Listed here are 9 crystals of space group I4/mmm that contain tungsten with their formation energy, maximum zone-centre phonon frequency without LO shift and minimum optical phonon frequency. The values were calculated with PET-OMat-S, using UPET.

| crystal | formation energy (eV/atom) | max. phonon at Γ, no LO shift (cm⁻¹) | min. optical phonon at Γ (cm⁻¹) |
|---|---|---|---|
| Cu8W | 0.198 | 258.8 | -63.82 |
| Nb5W2 | -0.009 | 231.5 | 49.97 |
| Ru6W | 0.113 | 212.6 | 81.33 |
| Co6W | 0.085 | 245.0 | 88.33 |
| Hf2WC3 | -0.602 | 675.4 | 104.18 |
| Ru8W | 0.095 | 220.7 | 114.65 |
| NbW8 | -0.027 | 246.8 | 119.65 |
| Ni8W | -0.069 | 286.6 | 146.61 |
| Ni2W | -0.018 | 261.1 | 167.04 |

- The formation energy and the maximum zone-centre phonon frequency without LO shift broadly move in opposite directions: where the former is higher, the latter is usually lower.
- The tendency does not hold for Cu8W and Nb5W2. With a formation energy of 0.198 eV/atom, Cu8W exceeds Nb5W2 (-0.009 eV/atom), while its maximum zone-centre phonon frequency without LO shift of 258.8 cm⁻¹ is higher than the 231.5 cm⁻¹ of Nb5W2.
- No crystal in the table exceeds the formation energy of Cu8W, which is 0.198 eV/atom, and none falls below that of Hf2WC3, which is -0.602 eV/atom.

The phonon frequencies are tabulated with imaginary values shown as negative. A structure with a negative entry is not stable in this form.